The following 15 hydrogen interstitials in crystals that contain copper were calculated with PBEsol in VASP. The table gives their density of states near the Fermi level and maximum shift of a host atom.

\begin{tabular}{lrrrr}
\hline
crystal & crystal structure & defect & DOS within 0.4 eV of the Fermi level (states/eV per atom) & max. shift of a host atom (Å) \\
\hline
KCu4S3 & P4/mmm & H interstitial, cell of 33 atoms & 0.40 & 1.16 \\
CuO & P4\_2/mmc & H interstitial, cell of 33 atoms & 0.52 & 0.98 \\
AlCuTe2 & R-3m & H interstitial, cell of 29 atoms & 0.36 & 0.40 \\
Al3CuRu & I4mm & H interstitial, cell of 26 atoms & 0.33 & 0.30 \\
Al2Cu & P-3m1 & H interstitial, +2\% biaxial strain in the (0001) plane, cell of 28 atoms & 0.27 & 0.16 \\
Ba2LaTaCu2O8 & P4/mmm & H interstitial, cell of 29 atoms & 0.17 & 0.14 \\
MgAl2Cu & Cmcm & H interstitial, cell of 33 atoms & 0.26 & 0.13 \\
HfTiCuSb3 & Pmm2 & H interstitial, cell of 25 atoms & 0.56 & 0.08 \\
Al4CuRu & I422 & H interstitial, cell of 25 atoms & 0.45 & 0.07 \\
Nb2AlCu & Pmmm & H interstitial, cell of 33 atoms & 0.60 & 0.07 \\
Ti2AlCu & P4/mmm & H interstitial, cell of 33 atoms & 0.90 & 0.07 \\
Al4CuPt & P4/mmm & H interstitial, cell of 25 atoms & 0.32 & 0.06 \\
CuIr & WC type & H interstitial, cell of 37 atoms & 1.05 & 0.06 \\
Cu & fcc & H interstitial, cell of 28 atoms & 0.28 & 0.04 \\
Cu3Ag & Cu3Au type & H interstitial, cell of 33 atoms & 0.29 & 0.04 \\
\hline
\end{tabular}

At 1.05 states/eV per atom, the density of states near the Fermi level of the H interstitial in CuIr is the highest in the set. The density of states near the Fermi level of the H interstitial in Ba2LaTaCu2O8, 0.17 states/eV per atom, is the lowest. The maximum shift of a host atom and the density of states near the Fermi level show no clear relation in this table.